# Calculated density and volume per atom of crystals that contain sulfur

For 8 crystals that contain sulfur, the density and volume per atom were calculated with MACE-MPA-0 using MACE 0.3.16, and the results are given below.

```
crystal            density (g/cm³)  volume per atom (Å³)
ZnHg2Te2S (P3m1)              6.63                 31.47
HgPbS2 (P3m1)                 6.19                 31.66
ZnCd2SeS2 (Imm2)              4.74                 25.32
InSbS2 (P-6m2)                4.64                 26.91
GeSb2S4 (I-4m2)               4.50                 23.43
BaSrNi2S6 (P-3m1)             4.27                 20.79
Mg3Zn5S8 (Pm)                 3.19                 21.32
Li3SbS3 (R-3)                 2.73                 20.72
```

The highest density in the table belongs to ZnHg2Te2S, at 6.63 g/cm³, and the lowest to Li3SbS3, at 2.73 g/cm³. The volume per atom and the density tend to rise together: a larger volume per atom usually goes with a higher density.

HgPbS2 departs from this pattern relative to ZnHg2Te2S. Its volume per atom is larger, 31.66 Å³ against 31.47 Å³, while its density is lower, 6.19 g/cm³ against 6.63 g/cm³. The density follows from two quantities: mean atomic mass and volume per atom. Their ratio, in u per Å³, is converted to g/cm³ by the factor 1.6605.